**Table of density, mean nearest-neighbour distance and minimum direct gap for crystals of space group R3m**

For this report I calculated the density, mean nearest-neighbour distance and minimum direct gap of 12 crystals of space group R3m with r2SCAN+rVV10, using the unnamed code, and the results are collected in the table.

| crystal | density (g/cm³) | mean nearest-neighbour distance (Å) | minimum direct gap (eV) |
|---|---|---|---|
| Li2HN | 1.5 | 1.454 | 3.2 |
| Zn2Cd3Te5 | 5.7 | 2.720 | 1.2 |
| Cd2Hg2SeS3 | 6.4 | 2.552 | 0.3 |
| ZnCdO2 | 6.3 | 2.030 | 0.2 |
| Si7Sn3 | 3.8 | 2.444 | 0.4 |
| BiSbTe3 | 7.0 | 3.061 | 0.5 |
| Sb2TeSe2 | 6.1 | 2.908 | 0.5 |
| Si4Ge | 3.0 | 2.359 | 1.6 |
| BiSbSe3 | 6.7 | 2.861 | 0.4 |
| Sc2O3 | 3.8 | 2.047 | 4.1 |
| ZnInAsTe | 5.6 | 2.529 | 0.7 |
| Cd2TeSe | 5.7 | 2.688 | 0.6 |

In general I found that a higher density goes together with a larger mean nearest-neighbour distance, but not in every case. An example that breaks the pattern is ZnCdO2 compared with ZnInAsTe. Its density (6.3 g/cm³) is higher than that of ZnInAsTe (5.6 g/cm³), and still its mean nearest-neighbour distance (2.030 Å) is smaller than the 2.529 Å of ZnInAsTe. Likewise, Cd2Hg2SeS3 has a higher density than Zn2Cd3Te5 (6.4 g/cm³ and 5.7 g/cm³), while the mean nearest-neighbour distance I calculated for Cd2Hg2SeS3, 2.552 Å, is smaller than the 2.720 Å I got for Zn2Cd3Te5. The mean nearest-neighbour distance ranges from 1.454 Å for Li2HN to 3.061 Å for BiSbTe3.